The table below gives the band gap, ionisation energy and electron affinity of 6 films that contain phosphorus, calculated with PBEsol in CP2K. For the structures themselves, I relied on an earlier relaxation with LDA.

```json
[
  {"crystal": "Al2Ga2As3P(11-20)", "crystal structure": "R3m", "film": "9.8 Å", "band gap (eV)": 0.7, "ionisation energy (eV)": 5.1, "electron affinity (eV)": 4.42},
  {"crystal": "Al3As2P(100)", "crystal structure": "I-4m2", "film": "9.9 Å", "band gap (eV)": 0.7, "ionisation energy (eV)": 5.5, "electron affinity (eV)": 4.81},
  {"crystal": "Al3GaAsP3(11-20)", "crystal structure": "R3m", "film": "9.7 Å", "band gap (eV)": 0.8, "ionisation energy (eV)": 5.5, "electron affinity (eV)": 4.66},
  {"crystal": "AlGa4P5(11-20)", "crystal structure": "R3m", "film": "7.6 Å", "band gap (eV)": 1.1, "ionisation energy (eV)": 5.5, "electron affinity (eV)": 4.39},
  {"crystal": "InBP2(11-20)", "crystal structure": "R3m", "film": "3.6 Å", "band gap (eV)": 1.2, "ionisation energy (eV)": 5.4, "electron affinity (eV)": 4.26},
  {"crystal": "GaP(10-10)", "crystal structure": "wurtzite", "film": "13.2 Å", "band gap (eV)": 1.2, "ionisation energy (eV)": 5.3, "electron affinity (eV)": 4.07}
]
```

The 3 crystals that contain arsenic have a mean band gap of 0.7 eV, the others one of 1.2 eV. Crystals with a larger band gap tend, on the whole, to have a smaller electron affinity. For Al3GaAsP3(11-20) and Al2Ga2As3P(11-20) the tendency is reversed. The band gap is 0.8 eV for Al3GaAsP3(11-20) and 0.7 eV for Al2Ga2As3P(11-20), while the electron affinity is 4.66 eV and 4.42 eV, so that the electron affinity of Al3GaAsP3(11-20) is larger despite its larger band gap.